Crystals that contain lanthanum: band gap, volume per atom and density

Listed below are 11 crystals that contain lanthanum with their band gap, volume per atom and density, as computed with RPBE in SIESTA 5.4.2.

| crystal | band gap (eV) | volume per atom (Å³) | density (g/cm³) |
|---|---|---|---|
| LaTi2BiO6 (R32) | 0.00 | 12.807 | 6.997 |
| Sr2LaIn (Heusler) | 0.00 | 40.205 | 4.429 |
| LaAlInAu3 (P2/m) | 0.00 | 22.266 | 10.834 |
| La2InRh2 (P4/mbm) | 0.00 | 24.375 | 8.154 |
| LaP (rock salt) | 0.00 | 28.465 | 4.955 |
| LaN (rock salt) | 0.16 | 19.245 | 6.597 |
| La2InBiO6 (P-6m2) | 1.44 | 17.847 | 6.491 |
| LaAl2BiO6 (R32) | 2.60 | 11.368 | 7.272 |
| RbLaZr2O6 (P4/mmm) | 2.92 | 14.815 | 5.636 |
| LaAlO3 (cubic perovskite) | 3.52 | 11.284 | 6.295 |
| La2O3 (P-3m1) | 3.89 | 17.115 | 6.322 |

Where the band gap is larger, the volume per atom is mostly smaller. LaN and LaTi2BiO6 are one exception. LaN has the larger band gap of the two, 0.16 eV compared with 0.00 eV, while its volume per atom, 19.245 Å³, is larger than that of LaTi2BiO6, 12.807 Å³. The 6 crystals in the table that contain oxygen differ in mean band gap from the others: 2.40 eV compared with 0.03 eV.